# Results for point defects in crystals that contain silicon: maximum atomic spin moment and gap between filled and empty levels

This memo covers 9 point defects in crystals that contain silicon. For each one the table gives maximum atomic spin moment and gap between filled and empty levels, as calculated with r2SCAN in the unnamed code.

```
crystal,crystal structure,defect,max. spin moment of an atom (μB),gap between filled and empty levels (eV)
TiSi2C3,I-4m2,"Ti vacancy, cell of 53 atoms",0.233,0.00
SiC,P6_3mc,"Nb-doped, cell of 32 atoms",0.443,0.00
RuSi,P2_13,12.5% Ir,0.150,0.00
ZnSiO3,R-3,"Ag-doped, cell of 40 atoms",0.457,0.00
CoSi,P2_13,"Mn-doped, cell of 32 atoms",3.631,0.00
La2Si2O7,P2_1/m,"Cl-doped, cell of 44 atoms",0.116,0.46
Cu2SiS3,Cmc2_1,"Zn-doped, cell of 36 atoms",0.199,0.48
ZrHfSi2O8,Cm,12.5% V,0.706,1.24
Si5GeN8,Pm,"C-doped, cell of 42 atoms",0.402,1.34
```

We could not find any clear link between gap between filled and empty levels and maximum atomic spin moment in these results. The largest maximum atomic spin moment in the table belongs to Mn-doped CoSi, at 3.631 μB, and the smallest to Cl-doped La2Si2O7, at 0.116 μB.